The density, Debye temperature, band gap and longitudinal speed of sound reported here for 13 crystals of three elements are calculated values. I obtained them with r2SCAN, as implemented in VASP 6.6.1, and list them in the table.

```
crystal           density (g/cm³)  elastic Debye temperature (K)  band gap (eV)  longitudinal speed of sound (km/s)
Cs4TeS (R-3m)                 3.6                           96.1           2.15                                 2.2
Y3GaP4 (Pm-3m)                4.3                          390.2           0.00                                 5.9
Ca3SnSe4 (Pm-3m)              4.3                          303.8           0.29                                 4.7
YAl3N4 (Cmmm)                 4.7                          875.9           2.19                                 9.6
MgCdO2 (P3m1)                 5.0                          345.8           1.25                                 5.5
AlCuTe2 (I-42d)               5.2                          251.8           1.67                                 4.2
ScNbB4 (P6/mmm)               5.3                         1050.0           0.00                                10.4
Ge2SiN4 (spinel)              5.8                          943.8           2.23                                 9.8
SnSiO4 (P-42_1m)              5.9                          756.4           2.86                                 8.6
Ga6AsN5 (P31m)                6.0                          552.4           1.40                                 6.9
GeSnPb2 (P-4m2)               7.1                          160.1           0.00                                 2.9
PdPt3Te8 (R-3)                9.7                          205.1           0.00                                 3.7
TaVC2 (P4/mmm)               10.4                          711.0           0.00                                 7.8
```

I find the highest Debye temperature for ScNbB4 (1050.0 K) and the lowest Debye temperature for Cs4TeS (96.1 K). Every crystal holds the same rank in Debye temperature as in longitudinal speed of sound.